This entry records the maximum shift of a host atom, outward shift of the neighbours and defect formation energy of 10 point defects in crystals that contain gold. The values came from PBEsol calculations run in the unnamed plane-wave code.

```
crystal      crystal structure                                                                  defect  max. shift of a host atom (Å)  mean outward shift of neighbours (Å)  defect formation energy (eV)
Ag3Au                   I4/mmm                              Ag vacancy (site 2 of 2), cell of 31 atoms                           0.05                                   0.0                         0.936
LiAu2                CdI2 type  Au vacancy, +1.2% biaxial strain in the (0001) plane, cell of 26 atoms                           0.06                                   0.0                         0.536
Sr2AlGa3Au4              P-4m2                       Ga-on-Au antisite (site 1 of 3), cell of 30 atoms                           0.10                                   0.0                         0.211
MnAlFeAu                 F-43m                                     Au-on-Mn antisite, cell of 32 atoms                           0.10                                   0.1                         0.351
Sr2Au2AsP                P-6m2                             Au vacancy (next to 3 As), cell of 23 atoms                           0.10                                  -0.1                         0.741
AuSnAs                      C2                                     As-on-Au antisite, cell of 36 atoms                           0.14                                   0.0                         0.975
BaCaAu2Sb2               P-3m1                                            Au vacancy, cell of 23 atoms                           0.20                                  -0.1                         0.729
In2Ag3Au3                 Pmm2                                            In vacancy, cell of 31 atoms                           0.26                                  -0.1                         0.262
Th3Au4                     R-3                              Au vacancy (site 3 of 3), cell of 27 atoms                           0.43                                   0.0                         2.086
AgAuO                     Cmme                                             O vacancy, cell of 23 atoms                           0.53                                  -0.4                         0.513
```

Comparing the outward shift of the neighbours with the defect formation energy gave no clear pattern for this set. The highest defect formation energy in the table was found for the Au vacancy in Th3Au4, at 2.086 eV. The lowest defect formation energy was that of the Ga-on-Au antisite in Sr2AlGa3Au4, at 0.211 eV.